**Table of lattice parameter c and mean nearest-neighbour distance for crystals of space group I4_1/amd that contain carbon**

We ran r2SCAN calculations in the unnamed plane-wave code for 7 crystals of space group I4_1/amd that contain carbon and report their lattice parameter c and mean nearest-neighbour distance in the following table.

```
crystal	c (Å)	mean nearest-neighbour distance (Å)
ZrHfC2	9.353	2.33
ZrTaC2	9.165	2.26
HfNbC2	9.126	2.28
ZrTiC2	9.038	2.22
HfTiC2	8.972	2.22
TiNbC2	8.829	2.18
TiTaC2	8.812	2.19
```

In most cases, the crystal with the larger mean nearest-neighbour distance also has the larger lattice parameter c. Compare HfNbC2 and ZrTaC2: HfNbC2 has a larger mean nearest-neighbour distance, 2.28 Å against 2.26 Å, and still its lattice parameter c of 9.126 Å is smaller than the 9.165 Å of ZrTaC2. ZrHfC2 has the largest mean nearest-neighbour distance in the table, 2.33 Å, and TiNbC2 the smallest, 2.18 Å.